Computed maximum shift of a host atom, defect formation energy and outward shift of the neighbours for point defects in crystals that contain indium

Below are the maximum shift of a host atom, defect formation energy and outward shift of the neighbours for 12 point defects in crystals that contain indium. I computed every value with PET-OMat-S+D3(BJ) in UPET.

\begin{tabular}{lrrrrr}
\hline
crystal & crystal structure & defect & max. shift of a host atom (Å) & defect formation energy (eV) & mean outward shift of neighbours (Å) \\
\hline
Sc3InN4 & Cmmm & Sc vacancy (site 1 of 2), cell of 31 atoms & 0.150 & 9.386 & 0.148 \\
Al2InBP4 & P3m1 & Al vacancy (site 1 of 2), cell of 31 atoms & 0.327 & 3.737 & -0.238 \\
Ga2InAsP2 & Cm & As vacancy, cell of 35 atoms & 0.652 & 2.907 & -0.159 \\
Ga3In3As5P & P3m1 & In vacancy (site 3 of 3), cell of 35 atoms & 0.519 & 2.484 & -0.468 \\
In2HgTe4 & I-4 & In vacancy (site 1 of 2), cell of 34 atoms & 1.066 & 2.418 & -0.807 \\
Al2InSb3 & Imm2 & In vacancy, cell of 29 atoms & 0.637 & 2.236 & -0.481 \\
GaInSe2 & P-6m2 & Se vacancy (next to 3 In), cell of 31 atoms & 0.295 & 2.038 & -0.287 \\
Ga5InSbAs5 & P3m1 & As-on-Ga antisite (site 5 of 5), cell of 36 atoms & 0.151 & 1.759 & 0.115 \\
AlInBiSb & R3m & Al-on-Sb antisite, cell of 28 atoms & 0.182 & 1.708 & -0.142 \\
GaIn5Te2Se4 & P3m1 & Ga-on-Te antisite (site 2 of 2), cell of 36 atoms & 0.715 & 1.626 & -0.415 \\
AlIn3Sb2P2 & R3m & Al vacancy, cell of 31 atoms & 2.095 & 1.429 & -0.470 \\
InSe & P-6m2 & In vacancy (site 2 of 2), cell of 31 atoms & 1.359 & 1.272 & -0.770 \\
\hline
\end{tabular}

Where the outward shift of the neighbours is larger, the maximum shift of a host atom is usually smaller. The rule is not strict. One exception is the As vacancy in Ga2InAsP2: its outward shift of the neighbours is larger than that of the In vacancy in Ga3In3As5P (−0.159 Å against −0.468 Å), yet its maximum shift of a host atom is larger (0.652 Å against 0.519 Å).

There is one more case of this kind. Although the outward shift of the neighbours of the Ga-on-Te antisite in GaIn5Te2Se4 (−0.415 Å) is larger than that of the In vacancy in Al2InSb3 (−0.481 Å), the maximum shift of a host atom of the Ga-on-Te antisite in GaIn5Te2Se4 is larger, 0.715 Å compared with 0.637 Å for the In vacancy in Al2InSb3. The In vacancy in Ga3In3As5P and the Al vacancy in AlIn3Sb2P2 have nearly the same outward shift of the neighbours (−0.468 Å and −0.470 Å), but clearly different maximum shifts of a host atom (0.519 Å and 2.095 Å). The outward shift of the neighbours of the Sc vacancy in Sc3InN4, 0.148 Å, is the largest outward shift of the neighbours here, while that of the In vacancy in In2HgTe4, −0.807 Å, is the smallest outward shift of the neighbours. These are neutral defects, and their energies assume atoms are exchanged with the pure elements.